### A table of crystals that contain silicon with their minimum direct gaps

Below are the minimum direct gaps of 9 crystals that contain silicon. We calculated them with PBE+D3, using SIESTA. The calculations used structures already relaxed with a different method, PBE. Bear in mind that the mean atomic mass is not a computed value. The formula fixes it.

```
crystal,structure,mean atomic mass (u),minimum direct gap (eV)
Bi2SiO5,Cmc2_1,65.8,2.66
Zn2SiGeN4,P2_1,35.9,2.76
SnSiO4,P-42_1m,35.1,1.53
Si4GeSnN8,Pm,29.7,2.94
SiC,P3m1,20.0,2.86
SiC,P6_3mc,20.0,2.85
Si3N4,P31c,20.0,4.65
Si3N4,Fd-3m,20.0,3.30
Si3N4,P6_3/m,20.0,4.33
```

The largest minimum direct gap belongs to Si3N4 (P31c), with 4.65 eV. The smallest minimum direct gap belongs to SnSiO4, with 1.53 eV. Compare the mean atomic mass with the minimum direct gap. In most cases the crystal whose mean atomic mass is higher has the smaller minimum direct gap. Si4GeSnN8 and SiC (P6_3mc) break the pattern. With 29.7 u against 20.0 u, Si4GeSnN8 has the higher mean atomic mass. Its minimum direct gap of 2.94 eV is larger than the 2.85 eV of SiC (P6_3mc). Split the table in two. The 5 crystals that contain nitrogen have a mean minimum direct gap of 3.60 eV. The others have a mean of 2.48 eV.